### Calculated shear modulus, bulk modulus and formation energy of crystals that contain indium

For 12 crystals that contain indium, the shear modulus, bulk modulus and formation energy were calculated with SevenNet-0 using SevenNet, and the results are collected below. The mean atomic mass is taken from the formulas. It is not an output of the calculations.

```
crystal	structure	shear modulus (GPa)	bulk modulus (GPa)	formation energy (eV/atom)	mean atomic mass (u)
Ba3InCdSb4	Cm	8.48	24.6	-0.8087	125.1
In3TlSb4	P3m1	11.16	36.4	-0.0628	129.5
Ga2In5As6P	R3m	20.98	47.8	-0.2460	85.3
In5As2P3	I-4m2	24.55	52.5	-0.2184	81.7
In8Cu5Au3	P-3m1	14.62	68.3	-0.0861	114.2
ScInO3	P2/m	33.13	130.4	-2.4364	41.6
TaNbIn2O8	P2	56.11	158.4	-2.3020	52.6
Al3GaIn2N6	P1	86.78	171.4	-0.7825	38.7
ScInN2	C2	83.70	172.7	-0.8484	46.9
Y2Sc2AlInN6	C2	80.26	175.8	-1.3185	41.1
InFeCo2	Heusler	43.15	197.2	0.0441	72.1
Zr3InN4	Pm-3m	87.87	245.3	-1.1182	55.6
```

Ba3InCdSb4 sits at the bottom of the bulk modulus range with 24.6 GPa, and Zr3InN4 at the top with 245.3 GPa. The bulk modulus is usually higher where the shear modulus is higher. Compared with InFeCo2, Al3GaIn2N6 has a higher shear modulus (86.78 GPa versus 43.15 GPa) and yet a lower bulk modulus (171.4 GPa versus 197.2 GPa). The 4 crystals that contain nitrogen have a mean bulk modulus of 191.3 GPa, the others one of 89.5 GPa.